# Table of shear modulus, Debye temperature, bulk modulus and formation energy for crystals that contain yttrium

Calculations with PET-MAD-S 1.6, carried out in UPET, gave the shear modulus, Debye temperature, bulk modulus and formation energy of 15 crystals that contain yttrium shown in the table.

```
crystal	shear modulus (GPa)	elastic Debye temperature (K)	bulk modulus (GPa)	formation energy (eV/atom)
YSc5N6 (P2/m)	155.03	830.1	183.14	-2.152
YSc4InN6 (C2/m)	129.61	706.0	181.74	-1.779
YScAlN3 (C2/c)	128.70	750.2	180.77	-1.686
YSc4N5 (I4/m)	151.41	813.2	178.89	-2.136
Y4Sc3InN8 (P2/m)	118.68	638.3	165.40	-1.794
Y2Sc3N5 (I4/mmm)	138.91	740.7	163.67	-2.057
YInN2 (P4/mmm)	107.16	538.5	161.30	-0.957
Y2TiAlN4 (P-42m)	52.53	472.0	147.47	-1.558
Y3Al2InN6 (Cm)	58.27	467.6	121.11	-1.345
YN (zinc blende)	38.27	363.3	112.52	-1.713
Y2PdPtBi2 (R3m)	37.24	220.7	91.12	-1.126
YScAg2S4 (Cmm2)	35.59	329.2	70.46	-1.511
YAg (Cmcm)	20.49	202.4	62.67	-0.319
KYF4 (R-3m)	30.08	384.0	56.68	-4.032
Ba2YScSe5 (Cmc2_1)	23.08	230.1	41.35	-2.250
```

When the crystals were compared pairwise, the one with the higher Debye temperature usually also had the higher shear modulus. The trend was broken by KYF4 and Y2PdPtBi2: although the Debye temperature was higher for KYF4 (384.0 K) than for Y2PdPtBi2 (220.7 K), the shear modulus of KYF4 was lower, at 30.08 GPa against 37.24 GPa. For the 10 crystals that contain nitrogen, the shear modulus averaged 107.86 GPa. The other crystals averaged 29.30 GPa. With 155.03 GPa, YSc5N6 showed the highest shear modulus of all entries. At the other end, the shear modulus of YAg was 20.49 GPa.